Here the formation energy and band gap of 11 crystals of space group I-42m that contain oxygen are shown. Each value was calculated in SIESTA, with PBE as the method.

\begin{tabular}{lrr}
\hline
crystal & formation energy (eV/atom) & band gap (eV) \\
\hline
CaZrAl2O6 & -3.10 & 2.71 \\
SrZrAl2O6 & -3.08 & 2.81 \\
BaZrAl2O6 & -2.97 & 2.99 \\
Na3NbO8 & -1.39 & 2.69 \\
Ta3GeO8 & -2.43 & 0.00 \\
SrCaRu2O6 & -1.96 & 0.00 \\
BaZr2SnO6 & -3.00 & 2.72 \\
BaRu2PbO6 & -1.44 & 0.00 \\
BaSrHf2O6 & -3.47 & 3.79 \\
BaSrZr2O6 & -3.48 & 3.40 \\
ZrTiNb2O8 & -2.93 & 0.00 \\
\hline
\end{tabular}

The series CaZrAl2O6 2.71 eV, SrZrAl2O6 2.81 eV, BaZrAl2O6 2.99 eV shows what happens when one element is moved down its group of the periodic table: the band gap increases at every step. It can be seen that band gap and formation energy mostly run in opposite directions: the crystals with a larger band gap usually have a lower formation energy.

Not all crystals follow the trend, as BaZrAl2O6 and CaZrAl2O6 show. The band gap is larger for BaZrAl2O6 (2.99 eV versus 2.71 eV), but the formation energy of BaZrAl2O6, −2.97 eV/atom, is higher than that of CaZrAl2O6, −3.10 eV/atom. If Na3NbO8 is compared with BaZr2SnO6, almost equal values of band gap are found, 2.69 eV and 2.72 eV. The formation energy is clearly different, though: −1.39 eV/atom and −3.00 eV/atom.

Band gaps calculated with PBE are usually smaller than measured ones.